Here is what I got for 18 crystals that contain iridium. The table lists their volume per atom, formation energy and density, all calculated with PBE in VASP.

```
crystal        structure  volume per atom (Å³)  formation energy (eV/atom)  density (g/cm³)
NiIr11             P-6m2                  14.3                        0.07            21.00
Al2PtIr           P4/mmm                  14.3                       -0.94            12.82
PtIrSi2           Pmn2_1                  14.9                       -0.73            12.37
NiPtIr2Ge4            Pm                  15.7                       -0.38            12.30
AlPd2Ir2As          P4mm                  16.0                       -0.34            12.12
Co5Ir               Amm2                  11.6                        0.02            11.64
Ir3WO8              P2/m                  11.2                       -1.06            11.01
NiIrGe2           Pmn2_1                  15.0                       -0.34            10.95
Al4NiIr2Ru          Pmmm                  13.3                       -0.84            10.18
Ni3IrSi2           P-3m1                  11.7                       -0.51            10.07
Ni3IrSn4             R3m                  17.6                       -0.11             9.97
NbIrW2O8            Cmmm                  11.5                       -1.81             9.39
NbIr2MoO8             Pm                  11.4                       -1.51             8.50
KInIr       half-Heusler                  26.3                        0.59             7.27
Al8Cu2PtIr          P422                  15.5                       -0.44             6.51
Co2NiIrSi8           R3m                  13.6                       -0.45             6.03
CoNi2IrSi8            Cm                  13.8                       -0.44             5.97
CoNi2IrSi8          P2/m                  13.8                       -0.43             5.95
```

The volume per atom and the formation energy follow each other fairly well: a larger volume per atom mostly means a higher formation energy, with some exceptions. One case that doesn't fit is PtIrSi2 compared with Co5Ir. The volume per atom of PtIrSi2 is 14.9 Å³ and that of Co5Ir is 11.6 Å³, but the formation energy of PtIrSi2 (-0.73 eV/atom) is lower than the 0.02 eV/atom of Co5Ir. Of all the entries, KInIr comes out with the highest formation energy (0.59 eV/atom), while the lowest formation energy belongs to NbIrW2O8 (-1.81 eV/atom). The mean formation energy is -1.46 eV/atom among the 3 crystals that contain oxygen, against -0.35 eV/atom among those that don't. Co5Ir and NbIrW2O8 have nearly the same volume per atom (11.6 Å³ and 11.5 Å³), but their formation energy differs clearly: 0.02 eV/atom against -1.81 eV/atom.